# Films with (101) faces: surface energy and mean nearest-neighbour distance

The table holds calculated surface energy and mean nearest-neighbour distance. It covers 11 films with (101) faces. The method is PET-MAD-S 1.6, and the program is UPET.

```
crystal        crystal structure    film  surface energy (J/m²)  mean nearest-neighbour distance (Å)
GeO2(101)                 rutile   7.2 Å                  1.743                                1.780
V5S4(101)                   I4/m   5.9 Å                  1.557                                2.299
SrCo2Ge2(101)             I4/mmm   3.7 Å                  1.312                                2.387
Al4CuPt(101)              P4/mmm  10.1 Å                  1.225                                2.480
Zr2Rh(101)                I4/mcm   4.2 Å                  1.761                                2.539
In2CdSe4(101)              I-42m  10.6 Å                  0.480                                2.542
PdPb2(101)                I4/mcm   6.8 Å                  0.576                                2.794
TiAl(101)                 P4/mmm  11.5 Å                  1.866                                2.799
KAlTe2(101)               I4/mcm  10.7 Å                  0.352                                2.809
Zr2Al(101)                I4/mcm  16.9 Å                  1.757                                2.842
Th2Ga(101)                I4/mcm   9.1 Å                  1.270                                3.034
```

The surface energy does not follow the mean nearest-neighbour distance in any clear way here. The surface energy ranges from 0.352 J/m² for KAlTe2(101) to 1.866 J/m² for TiAl(101). KAlTe2(101) and Zr2Al(101) have nearly the same mean nearest-neighbour distance, 2.809 Å and 2.842 Å. Their surface energies differ clearly, at 0.352 J/m² and 1.757 J/m².